# Results for films with (110) faces that contain nitrogen: electron affinity, band gap and ionisation energy

Each of the 20 films with (110) faces that contain nitrogen below is given with its electron affinity, band gap and ionisation energy. These were calculated with r2SCAN in VASP 6.6.1. The geometries come from an earlier relaxation with PBEsol.

```
crystal	crystal structure	film	electron affinity (eV)	band gap (eV)	ionisation energy (eV)
Li4PC2N3(110)	Amm2	8.0 Å	1.73	3.36	5.09
NaPN2(110)	I-42d	8.8 Å	2.09	3.37	5.45
ScAlN2(110)	P4/mmm	12.9 Å	2.14	1.61	3.75
Y2Sc3N5(110)	I4/mmm	4.7 Å	2.23	0.86	3.09
Sc4AlN5(110)	I4/mmm	4.4 Å	2.36	1.17	3.54
MgSiN2(110)	I-42d	9.8 Å	2.40	3.14	5.54
AlB2N3(110)	–	8 Å, Al at the surface	2.48	0.33	2.82
Sc2GaN3(110)	I4/mmm	8.8 Å	2.50	1.50	3.99
AlN(110)	zinc blende	10.8 Å	2.71	3.11	5.81
YScN2(110)	P4/mmm	7.0 Å	2.73	0.50	3.23
Si2N2O(110)	Cmc2_1	9.4 Å	2.74	4.22	6.96
YScIn2N4(110)	–	9 Å, Y at the surface	3.05	0.24	3.30
Al5Ga2N7(110)	–	11 Å, Ga at the surface	3.30	2.88	6.19
Mg2HgSi3N6(110)	–	10 Å, Hg at the surface	3.31	2.49	5.79
BN(110)	–	8 Å, B at the surface	3.78	3.06	6.84
Sc3Al2N5(110)	C2/m	11.6 Å	3.88	0.88	4.76
Al5In2N7(110)	–	11 Å, In at the surface	3.94	0.69	4.62
InAlN2(110)	I-42d	10.0 Å	4.13	1.38	5.51
Ge2N2O(110)	Cmc2_1	19.7 Å	4.33	2.56	6.89
Al5B2N7(110)	–	11 Å, B at the surface	4.97	1.74	6.71
```

- The band gap and the ionisation energy tend to go together. A larger band gap usually comes with a higher ionisation energy.
- One exception is Li4PC2N3(110) against Al5B2N7(110). Li4PC2N3(110) has the larger band gap (3.36 eV against 1.74 eV), but its ionisation energy is lower: 5.09 eV against 6.71 eV.
- NaPN2(110) and Ge2N2O(110) likewise do not follow the tendency. With 3.37 eV, the band gap of NaPN2(110) is larger than the 2.56 eV of Ge2N2O(110). Its ionisation energy of 5.45 eV is nonetheless lower than 6.89 eV.
- The ionisation energy ranges from 2.82 eV for AlB2N3(110) to 6.96 eV for Si2N2O(110).